Listed here are 10 crystals of space group C2/m together with their effective hole mass, band gap and volume per atom. The values were computed with LDA in CP2K.

```
crystal,hole mass (mₑ),band gap (eV),volume per atom (Å³)
AlPN2,0.961,1.12,12.0
Sc5InN6,0.472,0.59,11.1
Pb5Te4S,0.076,0.38,30.3
Ca6AsP2I3,0.582,1.40,28.1
TiO2,3.661,2.78,11.5
Sn2OF2,0.639,2.12,17.2
FeTe2C2N2,1.827,0.56,17.6
CdSnI2Br2,0.867,1.63,33.5
SiGe4SnN8,0.798,1.87,9.9
Sc2AlGaN4,0.633,1.03,9.8
```

The volume per atom ranges from 9.8 Å³ for Sc2AlGaN4 to 33.5 Å³ for CdSnI2Br2. In this table the band gap and the volume per atom show no clear relation. The 5 crystals that contain nitrogen have a mean volume per atom of 12.1 Å³. The others have a mean of 24.1 Å³.

Band gaps from LDA generally come out smaller than experiment.